## Comparison of crystals of the Cu3Au type that contain chlorine by lattice parameter a and density

The 10 crystals of the Cu3Au type that contain chlorine in the table were treated with PBE in VASP 6.6.1, and their lattice parameter a and density are given as calculated. The mean atomic mass requires no calculation, since the formula alone fixes it.

| crystal | a (Å) | density (g/cm³) | mean atomic mass (u) |
|---|---|---|---|
| Mg3Cl | 4.639 | 1.8 | 27 |
| Sr3Cl | 5.750 | 2.6 | 75 |
| CsCl3 | 5.015 | 3.1 | 60 |
| SnCl3 | 4.549 | 4.0 | 56 |
| Y3Cl | 4.896 | 4.3 | 76 |
| Zn3Cl | 4.308 | 4.8 | 58 |
| Ag3Cl | 4.254 | 7.7 | 90 |
| Pb3Cl | 4.949 | 9.0 | 164 |
| Au3Cl | 4.225 | 13.8 | 157 |
| Os3Cl | 3.910 | 16.8 | 152 |

Ordered by density, the crystals fall roughly into the reverse order of lattice parameter a. Pb3Cl is an exception: its density is higher than that of SnCl3 (9.0 g/cm³ against 4.0 g/cm³), yet its lattice parameter a is larger (4.949 Å against 4.549 Å). Among these crystals, the lattice parameter a is largest for Sr3Cl (5.750 Å) and smallest for Os3Cl (3.910 Å).